Calculated Young's modulus, elastic constant C44 and Poisson's ratio for crystals that contain nickel

VASP 6.6.1 was used to calculate the Young's modulus, elastic constant C44 and Poisson's ratio of 8 crystals that contain nickel with PBE, and the results were entered in the table.

| crystal | Young's modulus (GPa) | C44 (GPa) | Poisson's ratio |
|---|---|---|---|
| Ni3Ge (Cu3Au type) | 224 | 105.3 | 0.3025 |
| Al2NiRu (Heusler) | 222 | 114.4 | 0.2967 |
| HfNiSi (half-Heusler) | 221 | 88.6 | 0.2618 |
| MnFeNi2 (P4/mmm) | 185 | 108.7 | 0.3013 |
| Ti3NiPt2Ge3 (I-4m2) | 169 | 83.8 | 0.3096 |
| YNiSb (half-Heusler) | 138 | 47.4 | 0.2445 |
| NiCuSn (I4/mmm) | 116 | 59.4 | 0.3376 |
| GaNi (CsCl type) | 114 | 79.7 | 0.3750 |

The crystals with the higher elastic constant C44 generally also had the higher Young's modulus. The tendency did not hold for GaNi and YNiSb. With a higher elastic constant C44 (79.7 GPa against 47.4 GPa), GaNi nevertheless had the lower Young's modulus of the two (114 GPa against 138 GPa).